Maximum atomic spin moment and density of states near the Fermi level of point defects in crystals that contain tellurium from calculation

In what follows, 7 point defects in crystals that contain tellurium are compared by their maximum atomic spin moment and density of states near the Fermi level, all calculated with PBEsol in Quantum ESPRESSO.

| crystal | crystal structure | defect | max. spin moment of an atom (μB) | DOS within 0.4 eV of the Fermi level (states/eV per atom) |
|---|---|---|---|---|
| MnCoTeC | Pmn2_1 | As-doped, cell of 32 atoms | 2.28 | 0.674 |
| MnCoTe | half-Heusler | Fe-doped, cell of 24 atoms | 3.34 | 0.461 |
| MnTe | NiAs type | Ni-doped, cell of 36 atoms | 3.78 | 0.479 |
| NiTe2 | CdI2 type | Mn-doped, cell of 27 atoms | 2.79 | 0.553 |
| TiTeO | P3m1 | Fe-doped, cell of 27 atoms | 2.78 | 0.502 |
| Mn3Te2Se | P-3m1 | Te-on-Se antisite, cell of 24 atoms | 3.90 | 0.715 |
| Mn2ZnTe3 | P-3m1 | Mn-on-Te antisite (next to 3 Mn and 3 Zn), cell of 24 atoms | 3.70 | 0.613 |

Of the crystals listed, the Te-on-Se antisite in Mn3Te2Se has the highest density of states near the Fermi level, 0.715 states/eV per atom, and Fe-doped MnCoTe the lowest, 0.461 states/eV per atom. Judging from this table, the density of states near the Fermi level says little about the maximum atomic spin moment.